Results for crystals that contain tellurium: density and volume per atom

Listed below are 11 crystals that contain tellurium with their density and volume per atom, as obtained from PBE+D3(BJ) calculations in VASP 6.6.1.

| crystal | structure | density (g/cm³) | volume per atom (Å³) |
|---|---|---|---|
| RbTe4 | P4/mmm | 5.4 | 36.9 |
| SrTe | rock salt | 4.9 | 36.3 |
| AgInTe2 | I-42d | 5.9 | 33.5 |
| SnTe | R3m | 6.5 | 31.4 |
| La3Te4 | I-43d | 7.1 | 31.0 |
| SnTe2 | P6_3mc | 6.8 | 30.4 |
| SnTe | P4/mmm | 7.3 | 28.0 |
| Sn3Te | Cu3Au type | 7.2 | 27.9 |
| GaGeTe | P6_3mc | 5.4 | 27.5 |
| NbTe | WC type | 8.8 | 20.9 |
| NbTe | CsCl type | 9.5 | 19.2 |

Crystals with a larger volume per atom tend to have a lower density. One deviation is found for La3Te4 and GaGeTe. The volume per atom is 31.0 Å³ for La3Te4 and 27.5 Å³ for GaGeTe, while the density is 7.1 g/cm³ and 5.4 g/cm³, so the density of La3Te4 is higher despite its larger volume per atom. For La3Te4, the volume per atom is larger than for GaGeTe, yet the density is higher. This follows from the heavier atoms of La3Te4, with a mean atomic mass of 132.45 u compared with 89.98 u. The volume per atom of SnTe (P4/mmm) is 28.0 Å³ and that of GaGeTe is 27.5 Å³, so the two are close in this respect. Their density, however, is 7.3 g/cm³ and 5.4 g/cm³ respectively. At the upper end of the range of density lies NbTe (CsCl type) with 9.5 g/cm³. At the lower end lies SrTe with 4.9 g/cm³.